Band gap, surface energy, electron affinity and mean nearest-neighbour distance for a set of films that contain nitrogen

I run r2SCAN calculations in the unnamed code for 15 films that contain nitrogen, and the table shows the resulting band gap, surface energy, electron affinity and mean nearest-neighbour distance.

| crystal | crystal structure | film | band gap (eV) | surface energy (J/m²) | electron affinity (eV) | mean nearest-neighbour distance (Å) |
|---|---|---|---|---|---|---|
| In5P3N2(11-20) | R3m | 5.8 Å | 0.70 | 0.7 | 4.5 | 2.28 |
| YSc2InN4(100) | I-4m2 | 11.6 Å | 1.33 | 1.1 | 2.5 | 2.23 |
| ScInN2(010) | C2/m | 8.1 Å | 0.18 | 2.4 | 4.1 | 2.17 |
| ScAlN2(110) | P4/mmm | 19.3 Å | 1.42 | 1.1 | 2.3 | 2.11 |
| YSc4N5(100) | C2/m | 9.4 Å | 0.90 | 3.1 | 2.9 | 2.10 |
| Sc3GaIn2N6(100) | C2/m | 9.7 Å | 0.19 | 2.0 | 4.1 | 2.09 |
| GaN(110) | zinc blende | 8.1 Å | 1.89 | 2.0 | 4.0 | 1.90 |
| Al2InN3(11-20) | P3m1 | 9.8 Å | 1.51 | 1.7 | 3.8 | 1.89 |
| ScAlGaN3(11-20) | P3m1 | 6.4 Å | 2.30 | 1.7 | 2.5 | 1.89 |
| CsCN(010) | Amm2 | 14.4 Å | 4.83 | 0.2 | 1.2 | 1.87 |
| MgGeN2(11-20) | P3m1 | 9.6 Å | 1.19 | 1.2 | 3.8 | 1.85 |
| Mg2ZnSi3N6(010) | Cm | 9.2 Å | 1.78 | 1.2 | 3.1 | 1.76 |
| Hf2CN4(11-20) | P-3m1 | 5.3 Å | 1.89 | 1.5 | 3.1 | 1.70 |
| Si3N4(0001) | P6_3/m | 5.8 Å | 2.79 | 2.9 | 3.6 | 1.65 |
| SrN6(010) | Fddd | 8.6 Å | 3.93 | 0.4 | 1.8 | 1.38 |

The mean nearest-neighbour distance and the band gap mostly run against each other. A larger mean nearest-neighbour distance usually comes with a smaller band gap. YSc2InN4(100) and Sc3GaIn2N6(100) go against this: YSc2InN4(100) has the larger mean nearest-neighbour distance (2.23 Å against 2.09 Å), yet its band gap is larger, 1.33 eV against 0.19 eV. Another exception comes from GaN(110) and MgGeN2(11-20). The mean nearest-neighbour distance of GaN(110) is larger, at 1.90 Å compared with 1.85 Å for MgGeN2(11-20), but GaN(110) still shows a band gap of 1.89 eV, which is larger than the 1.19 eV of MgGeN2(11-20). The mean nearest-neighbour distance hardly separates CsCN(010) (1.87 Å) from MgGeN2(11-20) (1.85 Å), while the band gap does: 4.83 eV for CsCN(010), 1.19 eV for MgGeN2(11-20). The band gap ranges from 0.18 eV for ScInN2(010) up to 4.83 eV for CsCN(010). The crystals that contain indium (5 of them) have a mean band gap of 0.78 eV, the others one of 2.29 eV.